Table of calculated elastic constant C12, minimum optical phonon frequency and elastic constant C44: crystals that contain iridium

We calculate the elastic constant C12, minimum optical phonon frequency and elastic constant C44 of 17 crystals that contain iridium with PET-OMat-S, using UPET 0.3.1, and collect the values in the table below.

```
crystal                C12 (GPa)  min. optical phonon at Γ (cm⁻¹)  C44 (GPa)
CuIrSbAs (P3m1)             86.6                            70.73        1.0
Li3Nb2Ir3B (R3m)           119.3                            36.10       27.5
NdIrGe3 (I4mm)              73.5                            74.92       35.1
FeIr3Sn4 (R3)              118.9                            64.45       48.9
GaCu2Ir (Heusler)          188.3                           119.23       76.1
Fe3PdIr3 (R3)              118.5                            99.29       78.5
ZrInIr4 (F-43m)            188.2                           -91.47       80.1
Co6Ir (P-3m1)              124.4                            32.41       84.9
TaIrSi (half-Heusler)      165.5                           193.61       87.0
TiTaIrMo (F-43m)           137.4                           153.57       92.9
SmScIr4 (F-43m)            158.9                            32.10       95.3
NiIrRu2 (P3m1)             172.3                           101.95       98.7
HfIrSi (P-62m)             134.6                            59.75      103.8
TiAlIrRu (P4mm)            167.6                           138.10      108.3
NiIrSi2 (P4mm)             232.5                           130.64      109.1
HfIr2 (cubic Laves)        199.5                           -93.44      109.5
V2IrRuO6 (R3)              200.0                           172.62      136.1
```

Crystals with a higher elastic constant C12 mostly have a higher elastic constant C44 as well. The tendency does not hold between GaCu2Ir and HfIrSi: the elastic constant C12 is 188.3 GPa for GaCu2Ir and 134.6 GPa for HfIrSi, but the elastic constant C44 is 76.1 GPa for GaCu2Ir and 103.8 GPa for HfIrSi, so GaCu2Ir has the lower elastic constant C44. The elastic constant C44 ranges from 1.0 GPa for CuIrSbAs to 136.1 GPa for V2IrRuO6. For the 3 crystals that contain ruthenium, the mean elastic constant C44 comes to 114.4 GPa. The remaining crystals average 73.5 GPa.

We report imaginary phonon frequencies as negative numbers in the table. A structure with one or more of them is not stable in this form.